Data set of density of states near the Fermi level, degree of spin polarisation near the Fermi level and maximum atomic spin moment for crystals of space group I4/mmm

Here you will find calculated values of the density of states near the Fermi level, degree of spin polarisation near the Fermi level and maximum atomic spin moment for 9 crystals of space group I4/mmm. The calculations were done with r2SCAN in the unnamed code. The crystal structures had been relaxed with PBEsol before these calculations were made.

```json
[
  {"crystal": "HoRu2Sn2", "DOS within 0.2 eV of the Fermi level (states/eV per atom)": 1.36, "degree of spin polarisation (%)": 60.0, "max. spin moment of an atom (μB)": 3.570},
  {"crystal": "FeNi3", "DOS within 0.2 eV of the Fermi level (states/eV per atom)": 0.85, "degree of spin polarisation (%)": 67.8, "max. spin moment of an atom (μB)": 3.082},
  {"crystal": "Fe4Pt", "DOS within 0.2 eV of the Fermi level (states/eV per atom)": 0.66, "degree of spin polarisation (%)": 62.6, "max. spin moment of an atom (μB)": 3.080},
  {"crystal": "Fe2CoNi2", "DOS within 0.2 eV of the Fermi level (states/eV per atom)": 0.77, "degree of spin polarisation (%)": 64.0, "max. spin moment of an atom (μB)": 2.838},
  {"crystal": "CoCu2", "DOS within 0.2 eV of the Fermi level (states/eV per atom)": 0.66, "degree of spin polarisation (%)": 59.0, "max. spin moment of an atom (μB)": 1.889},
  {"crystal": "BaMn2P2", "DOS within 0.2 eV of the Fermi level (states/eV per atom)": 0.51, "degree of spin polarisation (%)": 18.9, "max. spin moment of an atom (μB)": 1.757},
  {"crystal": "Co2NiMo2", "DOS within 0.2 eV of the Fermi level (states/eV per atom)": 0.83, "degree of spin polarisation (%)": 37.5, "max. spin moment of an atom (μB)": 1.518},
  {"crystal": "YCo2Pb2", "DOS within 0.2 eV of the Fermi level (states/eV per atom)": 0.82, "degree of spin polarisation (%)": 49.5, "max. spin moment of an atom (μB)": 1.377},
  {"crystal": "ThCo2Si2", "DOS within 0.2 eV of the Fermi level (states/eV per atom)": 0.58, "degree of spin polarisation (%)": 21.7, "max. spin moment of an atom (μB)": 0.714}
]
```

- There is a tendency, with some exceptions, for the maximum atomic spin moment to be larger in crystals where the degree of spin polarisation near the Fermi level is higher.
- Not every pair follows the trend. Fe2CoNi2, whose degree of spin polarisation near the Fermi level is higher than that of HoRu2Sn2 (64.0 % versus 60.0 %), has a maximum atomic spin moment of 2.838 μB, which is smaller than the 3.570 μB found for HoRu2Sn2.
- A further exception is YCo2Pb2 compared with BaMn2P2: YCo2Pb2 has the higher degree of spin polarisation near the Fermi level (49.5 % against 18.9 %), yet its maximum atomic spin moment of 1.377 μB is smaller than the 1.757 μB found for BaMn2P2.
- The highest degree of spin polarisation near the Fermi level in the table belongs to FeNi3, at 67.8 %. The lowest belongs to BaMn2P2, at 18.9 %.
- If the table is split into the 3 crystals that contain iron and the rest, the mean degree of spin polarisation near the Fermi level is 64.8 % for the first group and 41.1 % for the second.